### Point defects in crystals that contain sulfur: calculated change in volume per atom and distance to the site's neighbours

For 6 point defects in crystals that contain sulfur, we calculated the change in volume per atom and distance to the site's neighbours using r2SCAN as implemented in the unnamed code, and the results are collected here.

| crystal | crystal structure | defect | change in volume (%) | mean distance to neighbours (Å) |
|---|---|---|---|---|
| Cu3AsS4 | Pmn2_1 | N-doped, cell of 32 atoms | -3.010 | 1.9302 |
| ZnS | zinc blende | 6.25% Cu | -0.762 | 2.2887 |
| AlCuHg2S4 | I-4 | Bi-doped, cell of 40 atoms | 1.458 | 2.7723 |
| ThSiS | I4/mmm | Al-doped, cell of 30 atoms | 0.510 | 2.9553 |
| NbSnS2 | P6_3/mmc | N-doped, cell of 32 atoms | -1.266 | 2.1393 |
| Cd6Se5S | R3 | 16.7% Ag | -1.563 | 2.6007 |

As a general tendency, the distance to the site's neighbours is larger in crystals whose change in volume per atom is larger. An exception appears for ZnS with 6.25% Cu and Cd6Se5S with 16.7% Ag, where ZnS with 6.25% Cu has the larger change in volume per atom (-0.762 % against -1.563 %) but a smaller distance to the site's neighbours (2.2887 Å against 2.6007 Å). At the two ends of the change in volume per atom range sit Bi-doped AlCuHg2S4, with 1.458 %, and N-doped Cu3AsS4, with -3.010 %.